For 12 crystals that contain oxygen, the table gives the volume per atom and net spin moment per atom as calculated with PBE in VASP.

```
crystal            volume per atom (Å³)  net moment per atom (μB)
Gd2O3 (P6/mmm)                     19.8                     2.800
Na5CoSO2 (P4/mmm)                  19.1                     0.222
TiWO4 (Imm2)                       18.3                     0.265
Nd2Hf2O7 (Fd-3m)                   13.8                     0.545
HfTi2NbO8 (C222)                   12.8                     0.060
Sc2TiAlO6 (R32)                    11.9                     0.100
LiHfFeO4 (I-4m2)                   11.6                     0.000
CdFe5O8 (F-43m)                    11.5                     1.000
TiVO4 (Imm2)                       11.4                     0.166
MnSnO4 (Cmmm)                      11.1                     0.500
CrGaO3 (R3c)                       10.0                     0.600
BeNiO2 (P3m1)                       8.7                     0.500
```

The table places Gd2O3 at one end of the net spin moment per atom range, with 2.800 μB, and LiHfFeO4 at the other, with 0.000 μB. In this table, volume per atom and net spin moment per atom show no clear relation.

Compared with measurement, PBE usually gives slightly larger volumes. The densities are then slightly too low.